For 11 crystals of three elements, minimum direct gaps were computed at the HSE06@PBE level using GPAW 26.7.0 and are summarized in the table. The calculations used structures relaxed at the r2SCAN level. Mean atomic masses are derived from the formulae and do not result from the calculations.

| crystal | structure | mean atomic mass (u) | minimum direct gap (eV) |
|---|---|---|---|
| Zn2HgTe3 | P3m1 | 119 | 1.0 |
| SrZrO2 | R3m | 53 | 1.1 |
| RbAuI3 | C2/m | 133 | 1.3 |
| NaPSe2 | C2/m | 53 | 1.4 |
| NaBiO3 | R3c | 56 | 1.4 |
| CdPbS2 | P-4m2 | 96 | 2.0 |
| MgZn5O6 | P3m1 | 37 | 2.8 |
| Ga2TeS2 | I4_1md | 66 | 3.1 |
| Ga3AlN4 | Cm | 37 | 3.7 |
| Si5SnN8 | Pm | 27 | 4.7 |
| BaCaF4 | P4/mmm | 42 | 8.6 |

The minimum direct gap of BaCaF4, 8.6 eV, is the maximum of the set. The minimum, 1.0 eV, belongs to Zn2HgTe3. In most cases the minimum direct gap is smaller where the mean atomic mass is higher. Compared with SrZrO2, CdPbS2 has a higher mean atomic mass (96 u against 53 u), while its minimum direct gap is larger (2.0 eV against 1.1 eV).